### Point defects in crystals that contain palladium: density of states near the Fermi level and substitution energy

The table lists 8 point defects in crystals that contain palladium together with their density of states near the Fermi level and substitution energy, as calculated with PBEsol in VASP.

| crystal | crystal structure | defect | DOS within 0.4 eV of the Fermi level (states/eV per atom) | substitution energy (eV) |
|---|---|---|---|---|
| PdPt3Si4 | Pm | Fe-doped, cell of 32 atoms | 0.26 | 0.052 |
| PdPtSi2 | Pmc2_1 | Au-doped, cell of 32 atoms | 0.27 | 1.731 |
| SrPd3O4 | Pm-3n | N-doped, cell of 32 atoms | 0.30 | 2.871 |
| LiPd | CsCl type | Ni-doped, cell of 32 atoms | 0.39 | 1.194 |
| Pd2Pt2SiGe | Cm | Ni-doped, cell of 36 atoms | 0.40 | 2.499 |
| LaPd2Sb2 | P4/nmm | Ca-doped, cell of 30 atoms | 0.41 | 0.958 |
| PdPtTe4 | P2/m | Co-doped, cell of 24 atoms | 0.42 | 0.474 |
| LaInPd2 | P6_3/mmc | Sr-doped, cell of 32 atoms | 0.52 | 0.766 |

The density of states near the Fermi level and the substitution energy don't seem to be connected in any clear way here. The 3 crystals that contain silicon have a mean density of states near the Fermi level of 0.31 states/eV per atom, compared with 0.41 states/eV per atom for the rest. At the top end of the density of states near the Fermi level column is Sr-doped LaInPd2 (0.52 states/eV per atom), and at the bottom end is Fe-doped PdPt3Si4 (0.26 states/eV per atom). Defects are taken as neutral throughout, and atoms are exchanged with the pure elements when computing their energies.